We computed the lattice parameter a and density of 10 crystals of the Cu3Au type with SevenNet-0 in SevenNet. The values are listed below.

| crystal | a (Å) | density (g/cm³) |
|---|---|---|
| Ni3Si | 3.50 | 7.94 |
| Ni3Ge | 3.57 | 9.11 |
| Co3Rh | 3.59 | 10.01 |
| TiNi3 | 3.61 | 7.92 |
| Ni3Sn | 3.73 | 9.45 |
| Cu3Au | 3.77 | 11.97 |
| InCu3 | 3.86 | 8.81 |
| Cu3Sn | 3.87 | 8.87 |
| ScGa3 | 4.12 | 6.04 |
| LuIn3 | 4.62 | 8.76 |

Among the crystals in the table, LuIn3 has the largest lattice parameter a (4.62 Å) and Ni3Si has the smallest lattice parameter a (3.50 Å). The lattice parameter a does not follow the density in any obvious way here. For the 4 crystals that contain nickel, the mean lattice parameter a comes to 3.60 Å. The other crystals give a mean of 3.97 Å. The lattice parameter a increases at each step of the series Ni3Si 3.50 Å, Ni3Ge 3.57 Å, Ni3Sn 3.73 Å, in which one element moves down its group while the rest stays the same.